### Mean nearest-neighbour distance, minimum direct gap and density of crystals of space group R32

Below, 14 crystals of space group R32 are compared by their mean nearest-neighbour distance, minimum direct gap and density. Every entry is a calculated result, obtained with LDA in CP2K 2026.2. Calculations of this kind do not show whether all of these crystals can be made. Some of them exist only on paper.

| crystal | mean nearest-neighbour distance (Å) | minimum direct gap (eV) | density (g/cm³) |
|---|---|---|---|
| SiO2 | 1.61 | 7.24 | 2.141 |
| ZnSiO3 | 1.82 | 3.88 | 5.412 |
| AlGaO3 | 1.88 | 4.30 | 5.373 |
| ScAlO3 | 1.94 | 4.49 | 4.079 |
| AlInO3 | 1.96 | 2.83 | 6.078 |
| YAl2BiO6 | 1.96 | 2.43 | 7.327 |
| LaYAl2O6 | 1.97 | 4.58 | 6.159 |
| LaAl2BiO6 | 2.00 | 2.56 | 7.832 |
| GaInO3 | 2.02 | 1.83 | 7.008 |
| MgSnO3 | 2.02 | 2.47 | 5.759 |
| ScInO3 | 2.08 | 3.10 | 5.793 |
| AlGaS3 | 2.36 | 1.60 | 3.729 |
| AlInS3 | 2.43 | 1.67 | 4.141 |
| GaInS3 | 2.46 | 0.54 | 4.769 |

The minimum direct gap ranges from 0.54 eV for GaInS3 to 7.24 eV for SiO2. The table shows a tendency for the minimum direct gap to decrease as the mean nearest-neighbour distance increases.

The tendency does not hold for ScInO3 and YAl2BiO6: ScInO3 has the larger mean nearest-neighbour distance, 2.08 Å against 1.96 Å, but a larger minimum direct gap, 3.10 eV against 2.43 eV. LaYAl2O6 and ZnSiO3 likewise do not follow the tendency. With 1.97 Å, LaYAl2O6 has a larger mean nearest-neighbour distance than ZnSiO3, which reaches 1.82 Å. The minimum direct gap of LaYAl2O6 is nonetheless larger, at 4.58 eV against 3.88 eV.